Calculations with SevenNet-l3i5 in SevenNet gave the elastic constant C44, mean nearest-neighbour distance and transverse speed of sound of 6 crystals of space group Pm-3n, which are collected in the table below.

\begin{tabular}{lrrr}
\hline
crystal & C44 (GPa) & mean nearest-neighbour distance (Å) & transverse speed of sound (km/s) \\
\hline
Fe3Si & 40 & 2.313 & 3.059 \\
V3Si & 54 & 2.423 & 3.046 \\
Mo3Si & 67 & 2.533 & 2.926 \\
Mn3Ga & 67 & 2.339 & 2.936 \\
Nb3Si & 72 & 2.641 & 3.333 \\
Ta3Si & 75 & 2.630 & 2.556 \\
\hline
\end{tabular}

- The table showed a tendency for the mean nearest-neighbour distance to be larger in crystals where the elastic constant C44 was higher.
- One exception was Mn3Ga, whose elastic constant C44 of 67 GPa was higher than the 54 GPa of V3Si, while its mean nearest-neighbour distance, 2.339 Å, was smaller than that of V3Si, 2.423 Å.
- The highest elastic constant C44 in the table was that of Ta3Si (75 GPa), and the lowest was that of Fe3Si (40 GPa).
- Along the series V3Si 54 GPa, Nb3Si 72 GPa, Ta3Si 75 GPa, where one element was exchanged for its heavier neighbour in the group, the elastic constant C44 rose throughout.